Formation energy, volume per atom and minimum direct gap across a set of crystals of space group R3m that contain phosphorus

For 10 crystals of space group R3m that contain phosphorus, the table gives formation energy, volume per atom and minimum direct gap as calculated with revPBE+D3(BJ) in CP2K 2026.2. The mean atomic mass needs no calculation of the crystal, since the formula fixes it.

```
crystal     formation energy (eV/atom)  volume per atom (Å³)  mean atomic mass (u)  minimum direct gap (eV)
Cs4ZnAsP                        −0.321                  45.6                100.42                    1.212
Rb4ZnAsP                        −0.335                  39.8                 73.31                    0.979
SnPbSbP                          0.196                  35.6                119.66                    0.900
K4ZnAsP                         −0.383                  34.5                 46.81                    1.154
SnPbAsP                          0.154                  32.2                107.95                    0.712
AlIn6P7                         −0.191                  24.5                 66.62                    0.925
Al2SbP                          −0.219                  23.8                 51.67                    0.534
Ga4InAs3P2                      −0.289                  22.6                 68.04                    0.652
Al2AsP                          −0.453                  20.9                 39.96                    2.308
AlGa6P7                         −0.429                  19.9                 47.30                    1.852
```

At the top of the range, Al2AsP reaches a minimum direct gap of 2.308 eV. At the bottom stands Al2SbP with 0.534 eV. In most cases, the formation energy is lower where the minimum direct gap is larger. SnPbSbP runs against this: its minimum direct gap is larger than that of Al2SbP (0.900 eV against 0.534 eV), yet its formation energy, 0.196 eV/atom, is higher than the −0.219 eV/atom of Al2SbP. Replacing one element by the next heavier member of its group, as in K4ZnAsP 1.154 eV, Rb4ZnAsP 0.979 eV, Cs4ZnAsP 1.212 eV, does not move the minimum direct gap steadily one way.